## Computed band gaps for a set of crystals of four elements

Listed below are the band gaps of 9 crystals of four elements, as calculated using LDA and the Quantum ESPRESSO 7.5 code. Prior to these calculations, the geometries were relaxed with HSE06. The values of the mean atomic mass derive from the formula of each crystal, not from the calculations.

| crystal | structure | mean atomic mass (u) | band gap (eV) |
|---|---|---|---|
| Cd4HgTe4Se | R3m | 123.96 | 0.0 |
| ZnAlNO | Pmc2_1 | 30.59 | 2.0 |
| ZnCu2GeS4 | Ama2 | 49.17 | 0.3 |
| ZnCd4Te4Se | R3m | 110.44 | 0.2 |
| TiCu2HgS4 | I-42m | 62.97 | 0.2 |
| YAl2Cu3O6 | C2/m | 35.79 | 2.0 |
| BaTaNO2 | P4mm | 72.86 | 1.2 |
| Sr2TaAlO6 | Fm-3m | 47.92 | 3.6 |
| AlGaCu2Te4 | I-4 | 91.77 | 0.5 |

In general, a higher mean atomic mass is accompanied by a smaller band gap. Not all crystals follow this pattern. The mean atomic mass is higher for BaTaNO2 (72.86 u) than for ZnCu2GeS4 (49.17 u), whereas the band gap of BaTaNO2 (1.2 eV) is larger than that of ZnCu2GeS4 (0.3 eV). The largest band gap in the table is that of Sr2TaAlO6, at 3.6 eV, whereas Cd4HgTe4Se, at 0.0 eV, has the smallest.